**Computed outward shift of the neighbours, maximum shift of a host atom and defect formation energy across point defects in crystals that contain iodine**

Set: 6 point defects in crystals that contain iodine. Quantities: outward shift of the neighbours, maximum shift of a host atom and defect formation energy. Source: PBE+D3(BJ) calculations in the unnamed code.

| crystal | crystal structure | defect | mean outward shift of neighbours (Å) | max. shift of a host atom (Å) | defect formation energy (eV) |
|---|---|---|---|---|---|
| NbI2O | C2 | O vacancy, cell of 31 atoms | 0.2 | 0.28 | 5.207 |
| CdPbI4 | R-3m | I vacancy (next to 3 Cd), cell of 23 atoms | 0.2 | 0.22 | 3.056 |
| SnPb2I6 | P-3m1 | Sn vacancy, cell of 35 atoms | -0.1 | 0.16 | 2.458 |
| NaI | rock salt | I vacancy, cell of 31 atoms | -0.1 | 0.12 | 1.001 |
| Bi2I5Br | Cm | Br-on-I antisite (site 1 of 3), cell of 24 atoms | 0.0 | 0.08 | -0.239 |
| Sb2SeSI2 | P2_1/m | Se-on-S antisite, cell of 24 atoms | 0.0 | 0.06 | 0.228 |

- In most cases, where the maximum shift of a host atom is larger, the defect formation energy is higher.
- The Br-on-I antisite in Bi2I5Br goes against this. Its maximum shift of a host atom is larger than that of the Se-on-S antisite in Sb2SeSI2 (0.08 Å against 0.06 Å). Yet its defect formation energy is lower (-0.239 eV against 0.228 eV).
- Of all entries, the O vacancy in NbI2O shows the largest maximum shift of a host atom, 0.28 Å. At the other end is the Se-on-S antisite in Sb2SeSI2, with 0.06 Å.

Each defect is neutral. Its energy counts atoms as exchanged with the pure elements.